Calculated values of Poisson's ratio, transverse speed of sound and mean nearest-neighbour distance are reported here for 15 crystals of four elements. They were obtained with MACE 0.3.16 at the MACE-MPA-0 level.

<table>
<tr><th>crystal</th><th>structure</th><th>Poisson's ratio</th><th>transverse speed of sound (km/s)</th><th>mean nearest-neighbour distance (Å)</th></tr>
<tr><td>Sr2ZrHfP4</td><td>P-1</td><td>0.24</td><td>3.091</td><td>2.7484</td></tr>
<tr><td>In2CdTe2Se2</td><td>Ama2</td><td>0.29</td><td>1.528</td><td>2.6987</td></tr>
<tr><td>Ga3In3As4P2</td><td>C222</td><td>0.30</td><td>2.353</td><td>2.5094</td></tr>
<tr><td>Hf2TeSO2</td><td>P2_1</td><td>0.36</td><td>2.007</td><td>2.2850</td></tr>
<tr><td>Ba3SrHf4O12</td><td>Im-3m</td><td>0.26</td><td>3.421</td><td>2.2672</td></tr>
<tr><td>Sr2NbSnO6</td><td>P4/mmm</td><td>0.27</td><td>3.534</td><td>2.2169</td></tr>
<tr><td>HfNb2VN4</td><td>Pmm2</td><td>0.28</td><td>3.788</td><td>2.1716</td></tr>
<tr><td>BaCaRu2O6</td><td>Fm-3m</td><td>0.35</td><td>3.025</td><td>2.1671</td></tr>
<tr><td>KHf2BiO6</td><td>Amm2</td><td>0.28</td><td>2.961</td><td>2.1473</td></tr>
<tr><td>Al5InP4N2</td><td>Pm</td><td>0.31</td><td>3.672</td><td>2.1269</td></tr>
<tr><td>TiTaNbN3</td><td>I4mm</td><td>0.34</td><td>3.209</td><td>2.1155</td></tr>
<tr><td>Ti2SnPb3O9</td><td>Cm</td><td>0.28</td><td>2.287</td><td>2.0230</td></tr>
<tr><td>CaHfTa2O8</td><td>P2</td><td>0.33</td><td>2.679</td><td>1.9804</td></tr>
<tr><td>SrHfSi3O9</td><td>P-6c2</td><td>0.28</td><td>3.532</td><td>1.7422</td></tr>
<tr><td>SiGeSnO6</td><td>P1</td><td>0.21</td><td>2.375</td><td>1.7134</td></tr>
</table>

For the crystals considered here, knowing the transverse speed of sound gives little indication of the Poisson's ratio. With a transverse speed of sound of 2.353 km/s for Ga3In3As4P2 and 2.375 km/s for SiGeSnO6, the two crystals are almost equal in this respect, but the Poisson's ratio is 0.30 for Ga3In3As4P2 and 0.21 for SiGeSnO6. The values of Poisson's ratio span the interval between 0.21, for SiGeSnO6, and 0.36, for Hf2TeSO2.